Listed are 12 crystals of space group P3m1 that contain selenium with their band gaps, as calculated in Quantum ESPRESSO with WC. The crystal structures had been relaxed with r2SCAN beforehand. Unlike the other columns, the mean atomic mass followed directly from the formula.

| crystal | band gap (eV) | mean atomic mass (u) |
|---|---|---|
| Zn2BeSeS2 | 1.82 | 47.14 |
| Mg2Cd4Se3S3 | 0.88 | 69.28 |
| BeCd2SeS2 | 0.77 | 62.82 |
| Ca3SiSe | 0.76 | 45.46 |
| BePb2SeS2 | 0.60 | 94.42 |
| ZnCd5Se3S3 | 0.52 | 80.04 |
| BaTiSe3 | 0.44 | 84.42 |
| Cd3Hg3Te5Se | 0.00 | 138.00 |
| Zn3SiSe | 0.00 | 60.64 |
| Zn4Hg2TeSe5 | 0.00 | 98.76 |
| Cd4Hg2TeSe5 | 0.00 | 114.44 |
| Zn3Hg3Te5Se | 0.00 | 126.24 |

In most pairs of crystals, the one with the larger band gap had the lower mean atomic mass. BePb2SeS2 and Zn3SiSe did not fit the tendency. BePb2SeS2 had the larger band gap, 0.60 eV against 0.00 eV, and still the higher mean atomic mass, 94.42 u against 60.64 u.

Band gaps calculated with WC are usually smaller than measured ones.